Crystals of space group P-62m: Debye temperature, elastic constant C13 and bulk modulus

Here we look at 15 crystals of space group P-62m. Their Debye temperature, elastic constant C13 and bulk modulus were calculated with PET-OMat-S, using UPET, and are collected in the table.

| crystal | elastic Debye temperature (K) | C13 (GPa) | bulk modulus (GPa) |
|---|---|---|---|
| VNiSi | 570 | 145.3 | 186.7 |
| NbMoSi | 506 | 146.1 | 208.3 |
| Sc3Al3Ga2Ru | 437 | 75.2 | 94.8 |
| CoMoGe | 428 | 166.3 | 203.5 |
| NbWSi | 424 | 160.4 | 221.9 |
| NiReP | 411 | 161.6 | 256.1 |
| YZnSi | 322 | 58.5 | 81.1 |
| ZrHfAl2Fe2 | 319 | 123.8 | 134.8 |
| ZrHfAl2Pd2 | 305 | 118.3 | 130.6 |
| Zr6GaTe2 | 300 | 77.3 | 107.8 |
| GaPd2 | 272 | 119.5 | 143.3 |
| TiCrSb | 269 | 81.7 | 98.1 |
| W6Si2Ge | 265 | 221.7 | 246.6 |
| MnFeSb | 205 | 89.4 | 99.0 |
| LaCdIr | 195 | 73.3 | 88.8 |

Crystals with a higher elastic constant C13 mostly have a higher bulk modulus as well. A case that runs against it is CoMoGe, whose elastic constant C13 of 166.3 GPa exceeds the 160.4 GPa of NbWSi, while its bulk modulus of 203.5 GPa is lower than the value for NbWSi, 221.9 GPa.